For 13 point defects in crystals that contain tungsten, the table gives the defect formation energy and gap between filled and empty levels as PBE+D3(BJ) calculations in GPAW 26.7.0 yield them.

| crystal | crystal structure | defect | defect formation energy (eV) | gap between filled and empty levels (eV) |
|---|---|---|---|---|
| WMoTeSe3 | P3m1 | Se-on-Te antisite, cell of 24 atoms | -0.73 | 0.686 |
| WSeS | P3m1 | S-on-Se antisite (site 4 of 4), cell of 36 atoms | -0.65 | 0.641 |
| WMoS4 | P-6m2 | W-on-Mo antisite, cell of 24 atoms | 0.14 | 0.792 |
| W4Se3S5 | Cm | Se-on-S antisite (site 5 of 5), cell of 24 atoms | 0.66 | 0.822 |
| WMo3S8 | Pmm2 | W interstitial, cell of 25 atoms | 2.94 | 0.000 |
| WMoSe2S2 | P-6m2 | S vacancy, −1.5% biaxial strain in the (0001) plane, cell of 23 atoms | 3.54 | 0.412 |
| W3Se2S4 | P3m1 | S vacancy (site 1 of 4), cell of 35 atoms | 3.60 | 0.292 |
| W4TeSe7 | P3m1 | Te-on-W antisite (site 3 of 4), cell of 36 atoms | 4.18 | 0.000 |
| WMoSe3S | P3m1 | Mo vacancy, −2% biaxial strain in the (0001) plane, cell of 23 atoms | 5.01 | 0.000 |
| WMoSe4 | P-6m2 | Mo vacancy, +0.75% biaxial strain in the (0001) plane, cell of 23 atoms | 5.33 | 0.000 |
| W2SeS3 | P3m1 | Se-on-W antisite (next to 6 S), cell of 24 atoms | 5.91 | 0.163 |
| W2TeS3 | Imm2 | W vacancy (site 3 of 3), cell of 23 atoms | 6.07 | 0.000 |
| WSe2 | P6_3/mmc | W interstitial, −3% biaxial strain in the (0001) plane, cell of 25 atoms | 6.21 | 0.000 |

The defect formation energy and the gap between filled and empty levels mostly move in opposite directions in this table. One exception involves the Se-on-W antisite in W2SeS3 and the W interstitial in WMo3S8. Although the Se-on-W antisite in W2SeS3 has the higher defect formation energy, with 5.91 eV against 2.94 eV, its gap between filled and empty levels of 0.163 eV is larger than that of the W interstitial in WMo3S8, 0.000 eV. A further exception involves the Se-on-S antisite in W4Se3S5 and the Se-on-Te antisite in WMoTeSe3. The defect formation energy of the Se-on-S antisite in W4Se3S5 is higher than that of the Se-on-Te antisite in WMoTeSe3 (0.66 eV versus -0.73 eV), but the gap between filled and empty levels of the Se-on-S antisite in W4Se3S5, at 0.822 eV, is larger than the 0.686 eV of the Se-on-Te antisite in WMoTeSe3. The defect energies refer to neutral defects, with atoms exchanged with the pure elements.